Below are distance to the site's neighbours and change in volume per atom for 13 point defects in crystals that contain sulfur. All numbers come from MACE-MPA-0+D3(BJ) calculations run in MACE.

```
crystal	crystal structure	defect	mean distance to neighbours (Å)	change in volume (%)
CdCuAgSiS4	I-4	Au-doped, cell of 32 atoms	2.501	-0.813
BiSBr	Pnma	Ge-doped, cell of 24 atoms	2.799	-0.473
Sn3Se2S4	P-3m1	Br-doped, cell of 36 atoms	2.877	0.385
Mg2Zn3HgS6	P3m1	In-doped, cell of 36 atoms	2.518	1.250
Zr2TiVS8	P-3m1	Se-doped, cell of 36 atoms	2.586	1.466
TiSn2SeS5	P3m1	Cl-doped, cell of 36 atoms	2.722	1.394
TiSnS4	P-3m1	Sc-doped, cell of 24 atoms	2.548	1.170
Mo4Se5S3	P3m1	P-doped, cell of 36 atoms	2.399	-0.491
Mo2Se3S	P-3m1	Sn-doped, cell of 36 atoms	2.593	1.544
Cd3TeSeS	Cm	As-doped, cell of 24 atoms	2.571	-1.397
HfSn2SeS5	P3m1	5% Sb	2.921	0.833
ZrTiSe2S2	P3m1	12.5% As	2.602	-0.785
SnSeS	P-3m1	Cl-doped, −0.8% biaxial strain in the (0001) plane, cell of 24 atoms	2.765	-0.217
```

No clear relation between distance to the site's neighbours and change in volume per atom shows up in this table. Similar distance to the site's neighbours, different change in volume per atom: Se-doped Zr2TiVS8 has 2.586 Å and 1.466 %, As-doped Cd3TeSeS has 2.571 Å and −1.397 %. Of all entries, HfSn2SeS5 with 5% Sb has the largest distance to the site's neighbours (2.921 Å) and P-doped Mo4Se5S3 the smallest (2.399 Å).